Calculated defect formation energy, maximum gap near the Fermi level and maximum atomic spin moment for point defects in crystals that contain tin

Here I have collected defect formation energy, maximum gap near the Fermi level and maximum atomic spin moment for 6 point defects in crystals that contain tin. All values were calculated with PBEsol, using GPAW 26.7.0.

```
crystal	crystal structure	defect	defect formation energy (eV)	max. gap near the Fermi level (eV)	max. spin moment of an atom (μB)
CuSnF6	P-1	F vacancy (site 3 of 3), cell of 31 atoms	3.0	0.9	0.650
MgZnSn2O6	R3	Zn vacancy, cell of 39 atoms	6.4	2.1	0.149
HfSnO4	Cmmm	Hf vacancy, cell of 23 atoms	17.4	2.5	0.433
Zr2NiPdSn2	R3m	Pd-on-Zr antisite (10-fold site), cell of 24 atoms	3.3	0.4	0.000
Cs2SnBr6	Fm-3m	Cs vacancy, cell of 35 atoms	5.0	1.3	0.029
SnO2	P4_2/mnm	F interstitial, cell of 25 atoms	1.2	0.5	0.277
```

The highest defect formation energy in the table belongs to the Hf vacancy in HfSnO4 (17.4 eV), the lowest to the F interstitial in SnO2 (1.2 eV). In most pairs of crystals, the one with the larger maximum gap near the Fermi level also has the higher defect formation energy. Compare the F vacancy in CuSnF6 and the Pd-on-Zr antisite in Zr2NiPdSn2: maximum gap near the Fermi level 0.9 eV and 0.4 eV, defect formation energy 3.0 eV and 3.3 eV. Here the crystal with the larger maximum gap near the Fermi level has the lower defect formation energy, against the trend. Here the defects carry no charge, and the energies assume that atoms are exchanged with the pure elements.